Crystals that contain technetium compared by density and volume per atom

VASP 6.6.1 calculations at the PBEsol level gave the density and volume per atom of the 6 crystals that contain technetium listed here. Unlike the other columns, the mean atomic mass follows directly from the formula.

```
crystal         structure  density (g/cm³)  mean atomic mass (u)  volume per atom (Å³)
LiTcO3   cubic perovskite              4.6                 30.39                 10.89
TcN2             fluorite              7.5                 41.67                  9.27
LiTc            CsCl type              7.2                 51.97                 11.98
TcP2             fluorite              5.8                 52.98                 15.08
TiTc2              I4/mmm              9.4                 80.62                 14.31
RuTc              WC type             12.1                 99.03                 13.64
```

As a rule, a higher mean atomic mass goes with a larger volume per atom in this table. Compare RuTc and TcP2: the mean atomic mass is 99.03 u against 52.98 u, the volume per atom 13.64 Å³ against 15.08 Å³, so RuTc combines a higher mean atomic mass with a volume per atom that is smaller. The volume per atom ranges from 9.27 Å³ for TcN2 to 15.08 Å³ for TcP2. LiTc and TcP2 have nearly the same mean atomic mass (51.97 u and 52.98 u) but clearly different volume per atom: 11.98 Å³ against 15.08 Å³.